### A table of Debye temperature and elastic constant C33 for crystals that contain sodium

For 11 crystals that contain sodium, we calculate the Debye temperature and elastic constant C33 with SevenNet-0, running the calculations in SevenNet 0.13.0, and collect the results in the table below.

| crystal | elastic Debye temperature (K) | C33 (GPa) |
|---|---|---|
| NaAuHg (P-6m2) | 126.5 | 19.76 |
| Na6BiSb (P-6m2) | 148.3 | 31.52 |
| Na6BiAs (P-6m2) | 151.6 | 33.49 |
| Na6BiP (P-6m2) | 168.4 | 37.31 |
| CsNaBeF4 (P6_3) | 222.2 | 41.83 |
| Na2Sn2O3 (R-3m) | 239.3 | 49.45 |
| NaFeSn (P6_3/mmc) | 232.0 | 58.96 |
| NaInS (P4/mmm) | 179.5 | 73.41 |
| NaInO (P4/mmm) | 293.4 | 180.12 |
| NaTi4BiO8 (R3m) | 325.8 | 186.95 |
| Na2TaNbO6 (P4/mmm) | 601.1 | 405.51 |

Where the elastic constant C33 is higher, the Debye temperature tends to be higher too. The trend does not hold for NaInS and Na2Sn2O3. The elastic constant C33 of NaInS (73.41 GPa) exceeds that of Na2Sn2O3 (49.45 GPa), while the Debye temperature of NaInS (179.5 K) is lower than the 239.3 K of Na2Sn2O3. On average, the elastic constant C33 comes to 205.51 GPa for the 4 crystals that contain oxygen and to 42.33 GPa for the rest.